This table gives calculated Young's moduli for 9 crystals that contain indium. The method is PET-OMat-S, and the program is UPET. The mean atomic mass is not a calculated result. It follows directly from the formula.

```
crystal               Young's modulus (GPa)  mean atomic mass (u)
InAuSb2 (P3m1)                         19.1                   139
In4SbAs2P (P-42m)                      62.0                    95
Al2Ga6In4Sb9As3 (Cm)                   63.6                    94
Ga3In2Sb3As2 (Cm)                      64.2                    95
In7As2P5 (Imm2)                        74.7                    79
AlIn6As3P4 (R3m)                       76.3                    76
AlGaInAs3 (Pc)                         83.8                    73
GaInN2 (R-3m)                         175.2                    53
YSc3InN5 (Cmcm)                       287.6                    41
```

YSc3InN5 has the highest Young's modulus in the table, 287.6 GPa, and InAuSb2 has the lowest, at 19.1 GPa. Crystals with a higher mean atomic mass mostly have a lower Young's modulus. The tendency does not hold for Ga3In2Sb3As2 and Al2Ga6In4Sb9As3. The mean atomic mass of Ga3In2Sb3As2 is higher (95 u against 94 u), but its Young's modulus is higher (64.2 GPa against 63.6 GPa).